Table of surface energy and band gap for films that contain barium

The surface energy and band gap shown here for 9 films that contain barium come from PBEsol calculations run in the unnamed plane-wave code.

<table>
<tr><th>crystal</th><th>crystal structure</th><th>film</th><th>surface energy (J/m²)</th><th>band gap (eV)</th></tr>
<tr><td>BaAl4(100)</td><td>I4/mmm</td><td>9.0 Å</td><td>0.912</td><td>0.000</td></tr>
<tr><td>BaCu4As2(10-10)</td><td>R-3m</td><td>6.0 Å</td><td>0.902</td><td>0.000</td></tr>
<tr><td>Ba2SrSi6(010)</td><td>C2/m</td><td>4.0 Å</td><td>0.766</td><td>0.000</td></tr>
<tr><td>BaAgBi(11-20)</td><td>P6_3/mmc</td><td>4.9 Å</td><td>0.639</td><td>0.782</td></tr>
<tr><td>Ba4P2O(110)</td><td>Cmce</td><td>6.5 Å</td><td>0.475</td><td>0.854</td></tr>
<tr><td>Ba2HfSe4(100)</td><td>I4/mmm</td><td>10.2 Å</td><td>0.380</td><td>1.142</td></tr>
<tr><td>BaMoO4(001)</td><td>I4_1/a</td><td>6.3 Å</td><td>0.361</td><td>3.975</td></tr>
<tr><td>BaTiS4(001)</td><td>C2/c</td><td>11.1 Å</td><td>0.307</td><td>1.196</td></tr>
<tr><td>BaZnF4(010)</td><td>Cmc2_1</td><td>14.6 Å</td><td>0.294</td><td>4.643</td></tr>
</table>

There is a general tendency here: the surface energy is mostly lower where the band gap is larger. Compare BaMoO4(001) with BaTiS4(001). Although the band gap of BaMoO4(001) is larger (3.975 eV against 1.196 eV), its surface energy is higher, at 0.361 J/m² against 0.307 J/m². Among these, BaAl4(100) has the highest surface energy (0.912 J/m²) and BaZnF4(010) has the lowest surface energy (0.294 J/m²).